**Mean nearest-neighbour distance and electron affinity for a set of sheets that contain carbon**

We calculated the mean nearest-neighbour distance and electron affinity of 9 sheets that contain carbon with PBEsol, using VASP 6.6.1. The results are given in the table.

```
crystal  mean nearest-neighbour distance (Å)  electron affinity (eV)
Sn2CO2                                2.0292                    6.20
VPC2                                  1.8724                    6.01
Ge2CO2                                1.8354                    5.83
Si7C                                  2.0141                    4.72
Si5C3                                 1.8554                    3.60
Si3C5                                 1.6018                    3.55
SnC                                   2.0566                    3.49
GeSnC2                                1.9035                    2.99
GeC                                   1.8554                    2.79
```

We find no clear link between the electron affinity and the mean nearest-neighbour distance here.